## Crystals that contain iodine: minimum direct gaps

Here are 7 crystals that contain iodine with their minimum direct gaps. The values come from SCAN calculations run in GPAW. The atomic positions and cells were relaxed with r2SCAN+D3(BJ) first, and the calculations here were run on those structures. The mean atomic mass isn't a calculated result. It follows directly from the formula.

| crystal | structure | minimum direct gap (eV) | mean atomic mass (u) |
|---|---|---|---|
| BiI | C2/m | 0.661 | 168 |
| SnPbI6 | R3 | 1.008 | 136 |
| SnI4 | P-43m | 1.205 | 125 |
| GeI4 | P-43m | 1.220 | 116 |
| SiI4 | P-43m | 2.231 | 107 |
| ZrI4 | P-43m | 3.088 | 120 |
| SiI3 | C2/m | 3.096 | 102 |

The mean atomic mass and the minimum direct gap tend to move in opposite directions here. Where the mean atomic mass is higher, the minimum direct gap is usually smaller. ZrI4 and GeI4 go against it. The mean atomic mass of ZrI4 is higher than that of GeI4 (120 u and 116 u), but the minimum direct gap of ZrI4 is larger: 3.088 eV compared with 1.220 eV. For SiI4 2.231 eV, GeI4 1.220 eV, SnI4 1.205 eV, where only one element is replaced by the next one down its group, the minimum direct gap decreases steadily. The minimum direct gap ranges from 0.661 eV for BiI up to 3.096 eV for SiI3.